The table below lists the longitudinal speed of sound, density, mean nearest-neighbour distance and bulk modulus of 9 crystals with the rock-salt structure, calculated with HSE06 in the unnamed code.

| crystal | longitudinal speed of sound (km/s) | density (g/cm³) | mean nearest-neighbour distance (Å) | bulk modulus (GPa) |
|---|---|---|---|---|
| PbS | 3.68 | 7.474 | 2.9844 | 57.28 |
| MgTe | 4.44 | 4.840 | 2.9647 | 50.62 |
| CdS | 4.71 | 5.918 | 2.7266 | 80.85 |
| TaGe | 4.76 | 11.861 | 2.6086 | 168.56 |
| MgSe | 5.50 | 4.202 | 2.7326 | 66.30 |
| TaB | 6.14 | 13.291 | 2.2881 | 270.53 |
| TaC | 6.84 | 14.556 | 2.2244 | 352.64 |
| GaN | 7.95 | 7.458 | 2.1045 | 250.63 |
| ZrC | 8.51 | 6.644 | 2.3453 | 238.30 |

The mean nearest-neighbour distance and the longitudinal speed of sound mostly move in opposite directions here: when the mean nearest-neighbour distance is larger, the longitudinal speed of sound tends to be lower. ZrC and TaC go against this. The mean nearest-neighbour distance of ZrC is larger (2.3453 Å against 2.2244 Å), but its longitudinal speed of sound is higher than that of TaC (8.51 km/s against 6.84 km/s). The longitudinal speed of sound ranges from 3.68 km/s for PbS to 8.51 km/s for ZrC.